With PET-OMAD-S in UPET, the maximum zone-centre phonon frequency without LO shift, minimum optical phonon frequency and Poisson's ratio were calculated for 16 crystals of space group I4/mmm. The results are listed in the table.

```
crystal,"max. phonon at Γ, no LO shift (cm⁻¹)",min. optical phonon at Γ (cm⁻¹),Poisson's ratio
Ba2Hg,85.4,62.4,0.188
ZnSn4Te5,134.0,-74.4,0.298
Nb8In,197.3,70.1,0.417
ScAu2,221.6,98.1,0.324
ScAg2,222.8,129.3,0.326
Nb3Pt4,228.3,65.5,0.379
CaNi2As2,246.9,39.9,0.328
W3Ge4,254.5,100.7,0.233
ScCu2,265.8,163.3,0.311
TiGa3,266.2,113.1,0.233
BaCaPd4P4,354.0,70.8,0.315
BaRh2P2,363.5,87.3,0.260
SrRu2P2,379.9,100.5,0.234
YNi2Si2,381.5,129.3,0.288
TiAl4Cu,402.0,55.1,0.300
CsO2,1186.6,126.5,0.383
```

For these crystals, the Poisson's ratio cannot be told from the minimum optical phonon frequency. No clear relation is found. Consider ScCu2 0.311, ScAg2 0.326, ScAu2 0.324. One element is replaced by the next one down its group. The Poisson's ratio does not change in one direction. A negative frequency in this table is to be read as an imaginary one. Its presence shows that the structure is not stable in this form.